**Table of refractive index and maximum zone-centre phonon frequency without LO shift for crystals that contain phosphorus**

I calculated the refractive index and maximum zone-centre phonon frequency without LO shift of 17 crystals that contain phosphorus with LDA, using VASP 6.6.1, and put the results in the table below. I didn't compute the mean atomic mass. It is simply worked out from the formula.

| crystal | structure | mean atomic mass (u) | long-wavelength refractive index | max. phonon at Γ, no LO shift (cm⁻¹) |
|---|---|---|---|---|
| GaP | zinc blende | 50.3 | 3.253 | 363.88 |
| AlGaAsP | Pmm2 | 50.7 | 3.217 | 428.86 |
| AlGa2P3 | P3m1 | 43.2 | 3.134 | 445.74 |
| MgBe2P2 | P-3m1 | 20.9 | 3.113 | 531.26 |
| BP | zinc blende | 20.9 | 3.026 | 817.01 |
| Al3As2P | I-4m2 | 43.6 | 3.018 | 428.09 |
| Al3As2P | Imm2 | 43.6 | 3.016 | 422.50 |
| Al2AsP | P3m1 | 40.0 | 2.980 | 455.84 |
| Al3AsP2 | I-4m2 | 36.3 | 2.949 | 441.16 |
| Al4AsP3 | Pmm2 | 34.5 | 2.933 | 439.33 |
| CuPN2 | I-42d | 30.6 | 2.584 | 991.16 |
| AgPN2 | I-42d | 41.7 | 2.472 | 1074.33 |
| P3N5 | Imm2 | 20.4 | 2.308 | 1175.25 |
| Sr3P2O8 | R-3m | 34.8 | 1.799 | 1055.65 |
| BPO4 | P3_121 | 17.6 | 1.687 | 1276.27 |
| GaPO4 | P3_121 | 27.4 | 1.668 | 1166.37 |
| AlPO4 | P3_121 | 20.3 | 1.571 | 1206.80 |

Crystals with a higher maximum zone-centre phonon frequency without LO shift mostly have a lower refractive index, though not in every case. It doesn't hold for every pair. For BP I get a maximum zone-centre phonon frequency without LO shift of 817.01 cm⁻¹ and a refractive index of 3.026, for Al4AsP3 a maximum zone-centre phonon frequency without LO shift of 439.33 cm⁻¹ and a refractive index of 2.933, so BP has the higher maximum zone-centre phonon frequency without LO shift but its refractive index is higher. Going down the group (BPO4 1.687, AlPO4 1.571, GaPO4 1.668), the refractive index doesn't change in one direction all the way.